The following table holds the formation energy, volume per atom and density of 7 crystals that contain carbon. The values come from calculations in UPET 0.3.1 with PET-OMAD-S. The mean atomic mass follows from the chemical formula and is not a result of the calculations.

| crystal | mean atomic mass (u) | formation energy (eV/atom) | volume per atom (Å³) | density (g/cm³) |
|---|---|---|---|---|
| Ta2Nb2C3N (Cmm2) | 75 | −0.5575 | 11.136 | 11.141 |
| HfTiCN (R3m) | 63 | −1.4921 | 10.732 | 9.762 |
| Nb2CN (I4/mmm) | 53 | −0.9182 | 10.782 | 8.156 |
| Ta2NbSi3C6 (P3m1) | 51 | 0.0405 | 12.207 | 6.928 |
| Zr8C7N (Fm-3m) | 52 | −1.0975 | 12.601 | 6.818 |
| AuCSN (R3m) | 64 | 0.4644 | 20.750 | 5.103 |
| Ti4Al2CN (P-3m1) | 34 | −1.0313 | 13.239 | 4.256 |

Ordering the crystals by volume per atom shows that the density is generally lower where the volume per atom is larger. The tendency does not hold for Ta2Nb2C3N compared with HfTiCN. Although the volume per atom of Ta2Nb2C3N is larger, at 11.136 Å³ against 10.732 Å³, its density of 11.141 g/cm³ is higher than the 9.762 g/cm³ of HfTiCN. Ta2Nb2C3N is denser than HfTiCN because its atoms are heavier on average (75 u against 63 u). Its larger volume per atom does not offset this. Averaged over the 3 crystals that contain niobium, the density is 8.742 g/cm³. For the remaining crystals it is 6.485 g/cm³. Ta2Nb2C3N shows the highest density in the table, 11.141 g/cm³. The lowest density, 4.256 g/cm³, belongs to Ti4Al2CN.